# Calculated minimum direct gap and surface energy of films that contain phosphorus

The table below lists the minimum direct gap and surface energy of 6 films that contain phosphorus, all of which were calculated with RPBE in SIESTA.

| crystal | crystal structure | film | minimum direct gap (eV) | surface energy (J/m²) |
|---|---|---|---|---|
| InBP2(11-20) | R3m | 7.4 Å | 0.78 | 0.018 |
| In3AsP2(010) | Imm2 | 12.8 Å | 0.77 | 0.503 |
| Ga3SbP2(010) | Imm2 | 18.2 Å | 0.60 | 0.646 |
| GaAlP2(11-20) | R3m | 7.8 Å | 1.82 | 0.736 |
| Al2PN(11-20) | R3m | 5.2 Å | 0.80 | 0.746 |
| ZnP2O6(001) | C2/c | 7.1 Å | 1.95 | 0.993 |

Looking across the table, the minimum direct gap and the surface energy mostly move together, so that a larger minimum direct gap usually comes with a higher surface energy. This tendency does not hold everywhere. InBP2(11-20) has a larger minimum direct gap than Ga3SbP2(010) (0.78 eV against 0.60 eV), yet its surface energy of 0.018 J/m² is lower than the 0.646 J/m² of Ga3SbP2(010). Although the minimum direct gap of InBP2(11-20) (0.78 eV) is very close to that of In3AsP2(010) (0.77 eV), the two differ clearly in surface energy, with 0.018 J/m² against 0.503 J/m².